### Calculated elastic constant C11, Debye temperature and volume per atom of crystals with the cubic Laves structure that contain zinc

Listed are 6 crystals with the cubic Laves structure that contain zinc with their elastic constant C11, Debye temperature and volume per atom, each calculated with MACE-MPA-0 in MACE 0.3.16.

```
crystal  C11 (GPa)  elastic Debye temperature (K)  volume per atom (Å³)
NbZn2          254                            396                 15.18
TiZn2          205                            413                 15.09
CsZn2           22                            114                 31.02
HfZn2          191                            311                 16.43
ZrZn2          169                            341                 16.69
YZn2           116                            297                 19.01
```

The volume per atom ranges from 15.09 Å³ for TiZn2 to 31.02 Å³ for CsZn2. Crystals with a larger volume per atom tend to have a lower Debye temperature. The tendency does not hold for ZrZn2 and HfZn2: the volume per atom of ZrZn2 is larger (16.69 Å³ against 16.43 Å³), but its Debye temperature, 341 K, is higher than that of HfZn2, 311 K. The series TiZn2 15.09 Å³, ZrZn2 16.69 Å³, HfZn2 16.43 Å³ changes one element down a group, but the volume per atom neither rises nor falls throughout.